For 8 crystals of space group I-4 we have calculated the minimum direct gap and mean nearest-neighbour distance with PBE, using the unnamed code, and the results are collected in the following table.

| crystal | minimum direct gap (eV) | mean nearest-neighbour distance (Å) |
|---|---|---|
| HfSi5N8 | 3.35 | 1.767 |
| LiZnPS4 | 3.02 | 2.164 |
| Cd4SiGeO8 | 1.41 | 1.862 |
| AlGaCu2S4 | 1.09 | 2.298 |
| Ga2CdTe4 | 1.05 | 2.700 |
| TiZnCu2S4 | 1.03 | 2.315 |
| ZnIn2Se4 | 0.98 | 2.541 |
| LiIn2CuTe4 | 0.57 | 2.690 |

On the whole, crystals with a larger mean nearest-neighbour distance tend to have a smaller minimum direct gap, although the trend is not without exceptions. The tendency does not hold for Ga2CdTe4 and ZnIn2Se4. With a larger mean nearest-neighbour distance (2.700 Å against 2.541 Å), Ga2CdTe4 still has a larger minimum direct gap (1.05 eV against 0.98 eV). The minimum direct gap ranges from 0.57 eV for LiIn2CuTe4 up to 3.35 eV for HfSi5N8.